Calculated density and mean nearest-neighbour distance for crystals of space group Pm that contain arsenic

The density and mean nearest-neighbour distance of 10 crystals of space group Pm that contain arsenic were calculated with PBE, using CP2K 2026.2, and are given in the table. The mean atomic mass column comes from the formula, not from the calculations.

<table>
<tr><th>crystal</th><th>density (g/cm³)</th><th>mean nearest-neighbour distance (Å)</th><th>mean atomic mass (u)</th></tr>
<tr><td>Al2Tl2SbAsP2</td><td>5.45</td><td>2.57</td><td>90.2</td></tr>
<tr><td>Ga5InAs4N2</td><td>5.42</td><td>2.23</td><td>65.9</td></tr>
<tr><td>InB5As6</td><td>5.26</td><td>2.13</td><td>51.5</td></tr>
<tr><td>Ga5InSb2As4</td><td>5.16</td><td>2.55</td><td>83.9</td></tr>
<tr><td>Ga2B2Sb2AsP</td><td>5.13</td><td>2.26</td><td>63.8</td></tr>
<tr><td>AlIn3Sb3As</td><td>5.09</td><td>2.72</td><td>101.5</td></tr>
<tr><td>Ga2In2Sb2AsP</td><td>5.08</td><td>2.58</td><td>89.8</td></tr>
<tr><td>AlSb3As2P2</td><td>5.06</td><td>2.56</td><td>75.5</td></tr>
<tr><td>Ga4In6SbAs3P6</td><td>4.74</td><td>2.53</td><td>75.0</td></tr>
<tr><td>Ca12As3PN4</td><td>3.05</td><td>2.53</td><td>39.6</td></tr>
</table>

Mean nearest-neighbour distance spans from 2.13 Å for InB5As6 to 2.72 Å for AlIn3Sb3As. On the whole, mean nearest-neighbour distance follows mean atomic mass: the higher the mean atomic mass, the larger the mean nearest-neighbour distance, with exceptions. One exception: the mean atomic mass of Ga5InAs4N2 is higher than that of Ca12As3PN4, 65.9 u against 39.6 u, yet its mean nearest-neighbour distance, 2.23 Å, is smaller than 2.53 Å.

Densities from PBE are usually slightly too low, because its volumes are slightly larger than measured.